Table of change in volume per atom and distance to the site's neighbours, calculated with SevenNet-l3i5 in SevenNet 0.13.0, covering 14 tin-doped crystals.

| crystal | crystal structure | defect | change in volume (%) | mean distance to neighbours (Å) |
|---|---|---|---|---|
| ZrO2 | Pca2_1 | Sn-doped, cell of 24 atoms | 0.51 | 2.19 |
| YVO4 | I4_1/amd | Sn-doped, cell of 36 atoms | 2.28 | 1.95 |
| MnCo2Si | Heusler | Sn-doped, cell of 32 atoms | 2.56 | 2.58 |
| Sc3InN4 | C2/m | Sn-doped, cell of 32 atoms | 0.01 | 2.25 |
| SrTiO3 | cubic perovskite | Sn-doped, cell of 40 atoms | 1.65 | 2.04 |
| Ga2B3N5 | Cm | Sn-doped, cell of 30 atoms | 2.19 | 2.03 |
| Ge | Pm-3m | Sn-doped, cell of 32 atoms | 1.80 | 2.83 |
| CuAsN2 | I-42d | Sn-doped, cell of 32 atoms | 2.74 | 2.09 |
| AlGa5PN5 | R3 | Sn-doped, cell of 24 atoms | 3.44 | 2.23 |
| In2O3 | R-3c | Sn-doped, cell of 30 atoms | 0.47 | 2.15 |
| In | I-43m | Sn-doped, cell of 29 atoms | 0.25 | 3.64 |
| InTlSe2 | I4/mcm | Sn-doped, cell of 32 atoms | 0.67 | 2.61 |
| Co | hcp | Sn-doped, cell of 36 atoms | 2.67 | 2.61 |
| Al3Ga2InN6 | P3m1 | Sn-doped, cell of 36 atoms | 2.31 | 2.11 |

Plotted against the change in volume per atom, the distance to the site's neighbours would show no clear pattern for these entries.